Calculated band gap and formation energy of crystals that contain oxygen

This table reports calculated band gap and formation energy for 11 crystals that contain oxygen. The calculations were made with PBEsol in Quantum ESPRESSO.

```
crystal     structure  band gap (eV)  formation energy (eV/atom)
CsLi2CuO2      I4/mmm          2.211                      -1.245
Hf3NbO8         Pm-3m          0.000                      -3.272
Al2PbO4          Ama2          3.908                      -2.502
Si2GeSnO8       I-4m2          1.656                      -2.019
In3Cu5O4           Pm          0.000                      -0.430
La2SO6           C2/c          4.788                      -2.824
HfTa3O8        I4/mmm          0.000                      -2.695
BaZrNbPbO6   P4_2/mmc          0.000                      -2.720
MnAlIn2O6       P-6m2          0.000                      -2.016
Nb3WO8           Immm          0.000                      -2.438
Ti3VO8           Immm          0.000                      -2.942
```

The formation energy does not follow the band gap in any evident way here.